### Films that contain zinc: surface energy and mean nearest-neighbour distance

The table below lists the surface energy and mean nearest-neighbour distance of 11 films that contain zinc, calculated with MACE-MPA-0+D3(BJ) in MACE.

| crystal | crystal structure | film | surface energy (J/m²) | mean nearest-neighbour distance (Å) |
|---|---|---|---|---|
| MgZn5O6(10-10) | P31m | 9.7 Å | 1.250 | 1.95 |
| ZnO(11-20) | wurtzite | 9.9 Å | 1.252 | 1.95 |
| ZnPbO2(010) | P2_1/m | 5.5 Å | 0.671 | 1.95 |
| ZnCdO2(010) | Pmc2_1 | 18.2 Å | 1.008 | 2.03 |
| MgZnO2(11-20) | R-3m | 9.0 Å | 2.160 | 2.06 |
| MgZn4O5(110) | I4/mmm | 4.3 Å | 1.045 | 2.13 |
| MgZnSeS(11-20) | P3m1 | 6.1 Å | 0.567 | 2.36 |
| Zn4CdTeSe4(010) | Imm2 | 8.2 Å | 0.481 | 2.47 |
| ZnTe(110) | zinc blende | 13.1 Å | 0.406 | 2.62 |
| ZnCdTe2(010) | Cm | 4.4 Å | 0.326 | 2.65 |
| MgZnCdTe3(10-10) | P6_3mc | 3.9 Å | 0.333 | 2.69 |

Crystals with a larger mean nearest-neighbour distance tend to have a lower surface energy, although the trend is not strict. Compare MgZnO2(11-20) with ZnPbO2(010). The mean nearest-neighbour distance is 2.06 Å for MgZnO2(11-20) and 1.95 Å for ZnPbO2(010), so it is larger for MgZnO2(11-20), yet the surface energy of MgZnO2(11-20), 2.160 J/m², is higher than the 0.671 J/m² of ZnPbO2(010). The highest surface energy in the table belongs to MgZnO2(11-20) (2.160 J/m²), and the lowest to ZnCdTe2(010) (0.326 J/m²). The 6 crystals that contain oxygen have a mean surface energy of 1.231 J/m², against 0.423 J/m² for the others.